We calculated the formation energy, density of states near the Fermi level and density of 11 crystals that contain cobalt with r2SCAN+rVV10, using the unnamed code, and the results are collected in the following table.

```
crystal      structure  formation energy (eV/atom)  DOS within 0.2 eV of the Fermi level (states/eV per atom)  density (g/cm³)
CoNi2Si6          Immm                     -0.4331                                                       0.13             5.03
CoNiSi4           R-3m                     -0.4435                                                       0.17             5.06
CoNi3Si4            Pm                     -0.4854                                                       0.26             6.15
Co3PtSi4            R3                     -0.4229                                                       0.41             8.81
ZrCoSi2Ge2          C2                     -0.0014                                                       0.59             6.42
Co3Pt       Cu3Au type                     -0.1002                                                       0.69            12.81
Co4W              I4/m                      0.1112                                                       0.74            12.17
Al3Co4Si            R3                     -0.3955                                                       0.75             6.30
CoCu         CsCl type                      0.3069                                                       0.84             9.23
CoRe3         P6_3/mmc                     -0.0119                                                       0.87            19.12
Ba3Co             Cmmm                      0.4208                                                       0.93             4.31
```

The formation energy ranges from -0.4854 eV/atom for CoNi3Si4 to 0.4208 eV/atom for Ba3Co. For most of the crystals, a higher density of states near the Fermi level goes together with a higher formation energy.

An exception is Al3Co4Si: its density of states near the Fermi level (0.75 states/eV per atom) is higher than that of ZrCoSi2Ge2 (0.59 states/eV per atom), yet its formation energy (-0.3955 eV/atom) is lower than that of ZrCoSi2Ge2 (-0.0014 eV/atom). CoNi3Si4 and CoNi2Si6 likewise do not follow the tendency. With 0.26 states/eV per atom, the density of states near the Fermi level of CoNi3Si4 is higher than the 0.13 states/eV per atom of CoNi2Si6, but its formation energy (-0.4854 eV/atom) is lower than that of CoNi2Si6 (-0.4331 eV/atom).